**Crystals that contain arsenic and their calculated minimum direct gap, effective electron mass and effective hole mass**

The minimum direct gap, effective electron mass and effective hole mass of the 9 crystals that contain arsenic in the following table are calculated values, obtained with rSCAN as implemented in VASP 6.6.1. The calculations start from structures that had already been relaxed with PBEsol. The column of mean atomic masses is taken from the formulas and does not come from the calculations.

```
crystal,structure,minimum direct gap (eV),electron mass (mₑ),hole mass (mₑ),mean atomic mass (u)
Al2BAsP2,P3m1,1.490,0.3,0.29,33.6
Al2GaAsP2,P3m1,2.133,0.3,0.24,43.4
AlB3As4,P-43m,1.037,0.2,0.22,44.9
Al2InAsP2,P3m1,1.617,0.3,0.26,50.9
Ga2AsP,Cm,1.375,0.2,0.22,61.3
Al3Ga4As7,R3m,1.325,0.1,0.17,63.2
Al2Ga3As5,Imm2,1.479,0.1,0.18,63.8
Al3Ga3InAs7,Cm,1.307,0.1,0.19,66.4
Ga2InAs2P,Imm2,0.764,0.1,0.13,72.5
```

The minimum direct gap and the effective electron mass tend to rise together: where the minimum direct gap is larger, the effective electron mass is mostly larger too. This is not without exceptions. Al2Ga3As5, whose minimum direct gap of 1.479 eV is larger than that of AlB3As4 (1.037 eV), has an effective electron mass of 0.1 mₑ, which is smaller than the 0.2 mₑ of AlB3As4.